**Density, bulk modulus and Young's modulus computed for crystals that contain tantalum**

Table 1 gives calculated values of density, bulk modulus and Young's modulus for 11 crystals that contain tantalum. The calculations used PET-OMAD-S and were run in UPET.

```
crystal           density (g/cm³)  bulk modulus (GPa)  Young's modulus (GPa)
TiTaNb2Al8 (Cm)              5.53              124.37                    176
TaSi7C8 (P3m1)               4.54              210.16                    313
HfTa6NbC4 (Cm)              14.02              211.37                    266
TaNbW2 (C2/c)               16.12              224.56                    182
TaWMo2 (Heusler)            14.56              252.68                    251
Hf2TaNbC4 (Imm2)            12.21              259.75                    406
HfTa2C3 (Immm)              14.12              282.56                    408
TiTa4NbC6 (Cm)              12.01              289.08                    398
TaNb5N6 (P-62m)              9.66              297.50                    436
TaV5N6 (P-62m)               8.27              313.31                    478
Ta4WC5 (I4/m)               14.87              317.72                    385
```

Where the bulk modulus is higher, the Young's modulus is usually higher as well. The trend does not hold for Ta4WC5 relative to HfTa2C3. The bulk modulus is higher for Ta4WC5 (317.72 GPa) than for HfTa2C3 (282.56 GPa). The Young's modulus of Ta4WC5 (385 GPa) is nonetheless lower than that of HfTa2C3 (408 GPa).

The comparison of TaNbW2 with TaSi7C8 gives a further counterexample. Although TaNbW2 has a higher bulk modulus than TaSi7C8 (224.56 GPa against 210.16 GPa), its Young's modulus is lower (182 GPa against 313 GPa). The bulk modulus ranges from 124.37 GPa for TiTaNb2Al8 to 317.72 GPa for Ta4WC5.